Results for films with (100) faces: mean nearest-neighbour distance and surface energy

For 14 films with (100) faces, the mean nearest-neighbour distance and surface energy were calculated with EAM in LAMMPS 22 Jul 2025. The results are given in the following table.

| crystal | crystal structure | film | mean nearest-neighbour distance (Å) | surface energy (J/m²) |
|---|---|---|---|---|
| CoNiPt(100) | P4/nmm | 3.9 Å | 2.4894 | 2.639 |
| TaW(100) | Cmmm | 6.5 Å | 2.7539 | 2.654 |
| WMo5(100) | C2/m | 15.4 Å | 2.6941 | 2.546 |
| Ni2Au(100) | C2/m | 19.6 Å | 2.5589 | 1.115 |
| TaMo(100) | Cmmm | 6.5 Å | 2.7398 | 2.493 |
| Ni2Cu5(100) | C2/m | 4.1 Å | 2.5011 | 2.499 |
| W2Mo(100) | Cmmm | 9.0 Å | 2.7110 | 2.432 |
| MgPb(100) | Pmma | 13.3 Å | 3.2506 | 0.422 |
| Fe3Co2Ni(100) | Cmmm | 7.8 Å | 2.4348 | 1.693 |
| NiCu6(100) | C2/m | 4.1 Å | 2.4948 | 2.292 |
| TiMo(100) | Cmmm | 7.9 Å | 2.7577 | 2.017 |
| Au3Pd(100) | I4/mmm | 4.1 Å | 2.7220 | 1.177 |
| Fe5Ni(100) | Cmmm | 8.1 Å | 2.4510 | 1.500 |
| Al2Cu(100) | I4/mcm | 12.2 Å | 2.5116 | 1.306 |

Of the crystals in the table, MgPb(100) has the largest mean nearest-neighbour distance, at 3.2506 Å, and Fe3Co2Ni(100) has the smallest, at 2.4348 Å. From these data, no systematic connection between surface energy and mean nearest-neighbour distance can be identified.